## Crystals of space group I-4m2: minimum direct gaps

The minimum direct gaps given here for 8 crystals of space group I-4m2 are computed values. They come from r2SCAN calculations carried out with Quantum ESPRESSO. The geometries used here come from an earlier relaxation with PBE. The column for mean atomic mass needs no calculation. The formula of each crystal determines it.

```json
[
  {"crystal": "Zn4CdS5", "minimum direct gap (eV)": 2.1, "mean atomic mass (u)": 53.4},
  {"crystal": "ZrSiO4", "minimum direct gap (eV)": 3.9, "mean atomic mass (u)": 30.6},
  {"crystal": "ZrHfO4", "minimum direct gap (eV)": 4.7, "mean atomic mass (u)": 55.6},
  {"crystal": "YSc2AlN4", "minimum direct gap (eV)": 0.9, "mean atomic mass (u)": 32.7},
  {"crystal": "Zn4HgS5", "minimum direct gap (eV)": 1.5, "mean atomic mass (u)": 62.2},
  {"crystal": "Cd4HgS5", "minimum direct gap (eV)": 0.9, "mean atomic mass (u)": 81.1},
  {"crystal": "ZrTiO4", "minimum direct gap (eV)": 3.0, "mean atomic mass (u)": 33.8},
  {"crystal": "ZrHfTiSiO8", "minimum direct gap (eV)": 4.2, "mean atomic mass (u)": 39.5}
]
```

The mean minimum direct gap is 4.0 eV for the 4 crystals that contain oxygen. It is 1.4 eV for all other crystals listed. Knowing the mean atomic mass of a crystal in this table does not help predict its minimum direct gap.